The table lists the minimum direct gaps of 7 crystals that contain aluminium. The values were calculated with G0W0@PBE in VASP. Before the calculations, all structures were relaxed with PBE. The mean atomic mass was not computed in the calculations. It is derived from the formula.

```
crystal            mean atomic mass (u)  minimum direct gap (eV)
AlGaIn2S6 (P-6m2)                  51.9                     0.89
Al4As3P (I-42m)                    45.5                     2.13
Al3GaAs2P2 (Pm)                    45.3                     2.08
LaAlO3 (P3m1)                      42.8                     3.85
AlGaIn2O6 (P-6m2)                  42.2                     3.36
Al3InO6 (R3)                       29.2                     5.65
Al3BN4 (P3m1)                      18.5                     5.69
```

- The smallest minimum direct gap is found for AlGaIn2S6, with 0.89 eV. The largest is found for Al3BN4, with 5.69 eV.
- Most crystals with a higher mean atomic mass show a smaller minimum direct gap.
- Al4As3P and Al3GaAs2P2 are an exception. Al4As3P has the higher mean atomic mass (45.5 u against 45.3 u). Yet its minimum direct gap is larger, at 2.13 eV against 2.08 eV.
- The mean minimum direct gap is 2.11 eV for the 3 crystals that contain gallium. It is 4.33 eV for the rest.